Below you find the density and formation energy of 13 crystals that contain arsenic. None of these values were measured. They were calculated with PBEsol in the unnamed code.

```
crystal      structure  density (g/cm³)  formation energy (eV/atom)
Ca4As2S           P3m1             2.30                     -1.0081
Na3ScAs2          Cmmm             2.50                     -0.4192
Al3As2P           P3m1             3.29                     -0.4777
Al7SbAs6           R3m             3.81                     -0.3715
AlGa3As2P2         P-1             4.28                     -0.2249
NbAsO4            Pnna             4.83                     -2.0601
In5AsP4            I-4             4.95                     -0.2054
Ga4InAs5           R3m             5.37                     -0.2719
AlIn4Sb3As2        R3m             5.38                     -0.1128
GaInAs2         Pmc2_1             5.49                     -0.2351
GaInAs2           R-3m             6.75                     -0.0479
Eu3Zn6As5P        P31m             6.79                     -0.6987
ThAs2           P4/nmm             9.07                     -1.0619
```

The formation energy is highest for GaInAs2 (R-3m). Its value is -0.0479 eV/atom. The formation energy is lowest for NbAsO4. Its value is -2.0601 eV/atom. The density and the formation energy do not follow each other in any clear way. Knowing one does not tell you the other in this table. The table contains 5 crystals that contain indium. For these, the mean formation energy comes to -0.1746 eV/atom. For all others it comes to -0.7903 eV/atom.